**Calculated ionisation energy and surface energy of films that contain bismuth**

This table brings together 14 films that contain bismuth and reports their ionisation energy and surface energy, which we compute with PBEsol in GPAW.

| crystal | crystal structure | film | ionisation energy (eV) | surface energy (J/m²) |
|---|---|---|---|---|
| AlBBiAs(11-20) | R3m | 3.9 Å | 5.00 | 0.64 |
| BaNaBi(10-10) | P-62m | 7.4 Å | 2.88 | 0.56 |
| AgBi2S3Br(010) | P2_1/m | 6.0 Å | 5.66 | 0.51 |
| Al2BiAs(11-20) | R3m | 8.5 Å | 4.74 | 0.49 |
| Mg3Bi2(11-20) | P-3m1 | 4.7 Å | 4.56 | 0.44 |
| Bi2Se3(010) | Pnma | 6.2 Å | 4.93 | 0.44 |
| BiSb(11-20) | R3m | 13.3 Å | 4.45 | 0.42 |
| BiSbTe2Se(010) | Cm | 8.5 Å | 4.74 | 0.42 |
| CuBiS2(010) | Pnma | 7.8 Å | 4.92 | 0.38 |
| BaSrBi(100) | Imm2 | 5.1 Å | 2.21 | 0.35 |
| Bi3SbTe3S3(010) | Cm | 6.3 Å | 5.04 | 0.34 |
| BiSb3Te6(010) | Cm | 8.5 Å | 4.82 | 0.33 |
| Bi2Sb2Te3S3(010) | Cm | 4.1 Å | 5.04 | 0.23 |
| BiSbSe3(010) | Cc | 11.2 Å | 4.95 | 0.16 |

Across the table, the surface energy and the ionisation energy appear unrelated.